Calculations with PET-OMAD-S in UPET 0.3.1 gave the density, formation energy and volume per atom of 6 crystals of space group P4mm shown in the table. The mean atomic mass is not a calculated result. It follows from the chemical formula.

```
crystal      density (g/cm³)  mean atomic mass (u)  formation energy (eV/atom)  volume per atom (Å³)
AlAg2Ir2As              11.7                   117                     -0.1155                  16.6
CsLu2AsC                 6.0                   114                     -0.3266                  31.3
CsRbAgBiBr6              4.7                   101                     -1.1715                  36.1
Li2PbBiP                 6.4                    92                     -0.1721                  23.8
AlW2Si3                  9.6                    80                     -0.3825                  13.8
MgHfOs2C4               11.1                    79                      0.3932                  11.8
```

The data show a general tendency for volume per atom to fall as density rises. AlAg2Ir2As departs from the tendency relative to AlW2Si3: density 11.7 g/cm³ against 9.6 g/cm³, volume per atom 16.6 Å³ against 13.8 Å³. Its volume per atom is thus larger although its density is higher. Although AlAg2Ir2As has the larger volume per atom, its mean atomic mass of 117 u, compared with 80 u for AlW2Si3, makes it the denser of the two. The highest density in the table is that of AlAg2Ir2As (11.7 g/cm³), the lowest that of CsRbAgBiBr6 (4.7 g/cm³).